Minimum direct gaps of crystals that contain yttrium

The table below lists minimum direct gaps for 10 crystals that contain yttrium, calculated with r2SCAN in VASP. The calculations used structures previously relaxed with LDA. The mean atomic mass needs no calculation. It is fixed by the formula. Whether each of these crystals can actually be made is not settled by calculations of this kind. Some of them exist only on paper.

| crystal | structure | minimum direct gap (eV) | mean atomic mass (u) |
|---|---|---|---|
| Cs2YAsSe | P-6m2 | 0.38 | 102 |
| Y2Sc3N5 | R-3m | 0.99 | 38 |
| YSc5N6 | P-3m1 | 1.07 | 33 |
| YNbSiGeS8 | I-4m2 | 1.14 | 45 |
| Y2Sc2InN5 | C2/m | 1.62 | 45 |
| YScAlN3 | P3m1 | 1.87 | 34 |
| YScGaN3 | P3m1 | 2.19 | 41 |
| LaYSc2O6 | P-3m1 | 3.80 | 41 |
| La2YAlO6 | R-3 | 4.95 | 49 |
| LiYS2O8 | Amm2 | 5.91 | 24 |

Across these crystals, mean atomic mass and minimum direct gap vary without a clear connection. Mean minimum direct gap is 4.89 eV for the 3 crystals that contain oxygen and 1.32 eV for the rest. LiYS2O8 has the largest minimum direct gap, 5.91 eV, and Cs2YAsSe the smallest, 0.38 eV.